## Crystals that contain oxygen compared by net spin moment per atom and volume per atom

Calculations with PBE+U in VASP gave the net spin moment per atom and volume per atom of the 10 crystals that contain oxygen in this table.

| crystal | structure | net moment per atom (μB) | volume per atom (Å³) |
|---|---|---|---|
| Eu3Si6N4O9 | P3 | 1.0 | 13.53 |
| CrMoO3F2 | P2_1/m | 0.6 | 13.87 |
| Li4Ni3WO8 | R-3m | 0.4 | 9.45 |
| K3MnSi2O7 | P-1 | 0.3 | 14.29 |
| TaCrAgO5 | C2/c | 0.2 | 14.15 |
| Ni3WO6 | R3 | 0.2 | 10.70 |
| Na2V2ZnO7 | P-42_1m | 0.0 | 15.34 |
| K2Fe4GeO9 | C2 | 0.0 | 16.31 |
| CrSbO2F2 | C2/c | 0.0 | 13.69 |
| Li5Ni2O2F5 | I4/mmm | 0.0 | 8.77 |

The volume per atom of CrMoO3F2, 13.87 Å³, is close to that of CrSbO2F2, 13.69 Å³. The net spin moment per atom is not: 0.6 μB for CrMoO3F2, 0.0 μB for CrSbO2F2. In this table, volume per atom and net spin moment per atom show no clear relation.